**On the density and mean nearest-neighbour distance of crystals that contain indium**

This section turns to 8 crystals that contain indium, whose density and mean nearest-neighbour distance were computed with PBEsol as implemented in VASP 6.6.1 and are listed in the table that follows. The mean atomic mass requires no calculation, since it is fixed by the chemical formula alone.

```
crystal,structure,density (g/cm³),mean atomic mass (u),mean nearest-neighbour distance (Å)
AlGa2In5P8,Pm,4.39,61.8,2.43
ScAl4Ga2InO12,Pm,4.74,30.0,1.87
Ga3In4AsN6,R3m,6.48,59.1,2.07
Sc2InB2N5,R-3m,5.35,29.6,2.06
Al2GaIn2Sb5,C2,5.13,96.2,2.69
Y2Sc2AlInSb6,P2/m,5.97,95.0,2.95
KInH2O2,Pm,4.15,31.3,1.47
In2CdSe2S2,C2,5.01,80.6,2.52
```

On the whole, crystals with a larger mean nearest-neighbour distance also tend to have a higher mean atomic mass, although the tendency is not without exceptions. The comparison between Sc2InB2N5 and KInH2O2 does not fit this picture. The mean nearest-neighbour distance of Sc2InB2N5 is 2.06 Å, larger than the 1.47 Å of KInH2O2, but the mean atomic mass of Sc2InB2N5 is lower, at 29.6 u compared with 31.3 u. Although the mean nearest-neighbour distance of Ga3In4AsN6 (2.07 Å) is almost identical to that of Sc2InB2N5 (2.06 Å), the two differ markedly in mean atomic mass, with 59.1 u against 29.6 u. The largest mean nearest-neighbour distance in the table is found for Y2Sc2AlInSb6, namely 2.95 Å, and the smallest for KInH2O2, namely 1.47 Å.